The density, volume per atom and formation energy of 6 crystals of space group Imm2 follow. They were calculated with VASP, using PBE. The mean atomic mass is not a calculated result. It follows from the formula.

| crystal | density (g/cm³) | volume per atom (Å³) | formation energy (eV/atom) | mean atomic mass (u) |
|---|---|---|---|---|
| Na3LiBrCl3 | 1.87 | 29.1 | −1.73 | 32.77 |
| Al2GaAs2P | 3.72 | 22.6 | −0.47 | 50.75 |
| AlGa4PN4 | 4.97 | 13.1 | −0.44 | 39.29 |
| Ga3In2As3N2 | 5.66 | 20.3 | −0.04 | 69.16 |
| LiAgPdO2 | 6.60 | 12.7 | −0.75 | 50.65 |
| HfMoN2 | 11.39 | 11.0 | −0.94 | 75.61 |

HfMoN2 has the highest density in the table, 11.39 g/cm³. Na3LiBrCl3 has the lowest density, 1.87 g/cm³. There is a negative tendency. Where the density is higher, the volume per atom is mostly smaller.

Compare Ga3In2As3N2 and AlGa4PN4. The density of Ga3In2As3N2 is higher: 5.66 g/cm³ against 4.97 g/cm³. But its volume per atom is larger: 20.3 Å³ against 13.1 Å³. Why is Ga3In2As3N2 denser than AlGa4PN4 despite its larger volume per atom? The mean atomic mass of Ga3In2As3N2 is 69.16 u. For AlGa4PN4 it is 39.29 u. Density equals mean atomic mass divided by volume per atom, and the mass difference outweighs the volume difference. For the 3 crystals that contain nitrogen, the density averages 7.34 g/cm³. The remaining crystals average 4.06 g/cm³.